For 10 crystals that contain gold, the minimum direct gaps were calculated with PBE in VASP. The values are given below. Geometries: relaxed earlier with PBEsol. Unlike the other columns, the mean atomic mass is fixed by the formula.

| crystal | mean atomic mass (u) | minimum direct gap (eV) |
|---|---|---|
| Au2GePbSe4 (I-4) | 123.71 | 0.7 |
| Li3AuS2 (Ibam) | 46.99 | 2.0 |
| In2AuCl3 (P-3m1) | 88.83 | 1.3 |
| Au2O3 (Fdd2) | 88.39 | 1.2 |
| AuAsF4 (Cmmm) | 57.98 | 1.0 |
| AuBiO3 (Ama2) | 90.79 | 1.2 |
| LiLa4AuO8 (Cmmm) | 63.40 | 1.8 |
| ZnAu2O4 (I4_1/amd) | 74.76 | 1.4 |
| Li12Au4SO11 (Amm2) | 38.54 | 1.7 |
| Li2AuCl3 (P-3m1) | 52.87 | 2.0 |

Split by whether they contain lithium, the crystals give mean minimum direct gaps of 1.9 eV (4 crystals) and 1.1 eV (the rest). The mean atomic mass and the minimum direct gap tend to move in opposite directions. In2AuCl3 and AuAsF4 run against this. In2AuCl3 has the higher mean atomic mass (88.83 u against 57.98 u), but its minimum direct gap, 1.3 eV, is larger than the 1.0 eV of AuAsF4. These results do not establish that every crystal listed can be made. Some have been described only on paper.